The maximum zone-centre phonon frequency without LO shift, density and mean nearest-neighbour distance shown here were obtained from rigid-ion Morse calculations in LAMMPS 22 Jul 2025 for 10 crystals that contain chromium.

| crystal | structure | max. phonon at Γ, no LO shift (cm⁻¹) | density (g/cm³) | mean nearest-neighbour distance (Å) |
|---|---|---|---|---|
| CrFe3O6 | R3 | 853 | 5.465 | 1.92 |
| CrFeO3 | R3c | 852 | 5.353 | 1.92 |
| CrFeO3 | R-3 | 851 | 5.353 | 1.92 |
| CrFeO3 | R32 | 851 | 5.353 | 1.93 |
| Cr3FeO6 | R3 | 850 | 5.245 | 1.93 |
| LiTiCrO4 | Imma | 841 | 3.813 | 1.95 |
| ZnCr2O4 | spinel | 846 | 5.303 | 1.97 |
| ZnCr4CoO8 | F-43m | 836 | 5.208 | 1.98 |
| CrCuSn2O6 | R3 | 796 | 6.856 | 1.99 |
| LiCrO2 | R-3m | 779 | 4.293 | 2.03 |

I found that a higher maximum zone-centre phonon frequency without LO shift usually went together with a smaller mean nearest-neighbour distance. An exception to this was ZnCr2O4: its maximum zone-centre phonon frequency without LO shift (846 cm⁻¹) was higher than that of LiTiCrO4 (841 cm⁻¹), but its mean nearest-neighbour distance (1.97 Å) was larger than that of LiTiCrO4 (1.95 Å). The mean maximum zone-centre phonon frequency without LO shift was 851 cm⁻¹ for the 5 crystals that contain iron and 820 cm⁻¹ for the remaining ones. The highest maximum zone-centre phonon frequency without LO shift in the table was found for CrFe3O6, at 853 cm⁻¹, while the lowest maximum zone-centre phonon frequency without LO shift was that of LiCrO2, at 779 cm⁻¹.